## Point defects in crystals that contain zirconium compared by change in volume per atom, distance to the site's neighbours and maximum atomic spin moment

This brief covers 11 point defects in crystals that contain zirconium. For each, it gives change in volume per atom, distance to the site's neighbours and maximum atomic spin moment. The values come from PBE calculations run in GPAW 26.7.0.

<table>
<tr><th>crystal</th><th>crystal structure</th><th>defect</th><th>change in volume (%)</th><th>mean distance to neighbours (Å)</th><th>max. spin moment of an atom (μB)</th></tr>
<tr><td>ZrHfTi2O8</td><td>Pm</td><td>P-doped, cell of 24 atoms</td><td>-5.306</td><td>2.530</td><td>0.292</td></tr>
<tr><td>ZrTa4C5</td><td>R-3m</td><td>Mn-doped, cell of 40 atoms</td><td>-1.279</td><td>2.234</td><td>2.502</td></tr>
<tr><td>Zr3HfO8</td><td>Amm2</td><td>Nb-doped, cell of 24 atoms</td><td>-0.718</td><td>2.004</td><td>0.709</td></tr>
<tr><td>ZrCrAgSe4</td><td>P2/m</td><td>Co-doped, cell of 28 atoms</td><td>-0.577</td><td>2.490</td><td>2.764</td></tr>
<tr><td>Zr2SiGeO8</td><td>I-4</td><td>Ta-doped, cell of 48 atoms</td><td>-0.486</td><td>2.185</td><td>0.629</td></tr>
<tr><td>ZrCoBi</td><td>half-Heusler</td><td>25% Fe</td><td>0.934</td><td>2.708</td><td>1.266</td></tr>
<tr><td>ZrO2</td><td>Ccce</td><td>12.5% Y, +1.5% biaxial strain in the (110) plane</td><td>1.106</td><td>2.270</td><td>0.049</td></tr>
<tr><td>Zr3N2O3</td><td>Cmc2_1</td><td>25% C</td><td>1.285</td><td>2.219</td><td>0.217</td></tr>
<tr><td>BaZrO3</td><td>cubic perovskite</td><td>16.7% N</td><td>2.040</td><td>2.193</td><td>0.273</td></tr>
<tr><td>ZrHfO4</td><td>P-4m2</td><td>Bi-doped, cell of 24 atoms</td><td>3.182</td><td>2.223</td><td>0.151</td></tr>
<tr><td>CaCeZr2O7</td><td>Imma</td><td>La-doped, cell of 44 atoms</td><td>3.484</td><td>2.455</td><td>0.236</td></tr>
</table>

- For maximum atomic spin moment, Co-doped ZrCrAgSe4 leads with 2.764 μB. ZrO2 with 12.5% Y comes last with 0.049 μB.
- The maximum atomic spin moment and the change in volume per atom tend to move in opposite directions. Crystals with a larger maximum atomic spin moment mostly have a smaller change in volume per atom.
- Co-doped ZrCrAgSe4 goes against this trend. Its maximum atomic spin moment is larger than that of P-doped ZrHfTi2O8, 2.764 μB against 0.292 μB. Yet its change in volume per atom is larger, -0.577 % against -5.306 %.
- One more case is La-doped CaCeZr2O7 against ZrO2 with 12.5% Y. For maximum atomic spin moment, La-doped CaCeZr2O7 has 0.236 μB and ZrO2 with 12.5% Y has 0.049 μB. For change in volume per atom, La-doped CaCeZr2O7 has 3.484 % and ZrO2 with 12.5% Y has 1.106 %. La-doped CaCeZr2O7 thus combines the larger maximum atomic spin moment with the larger change in volume per atom.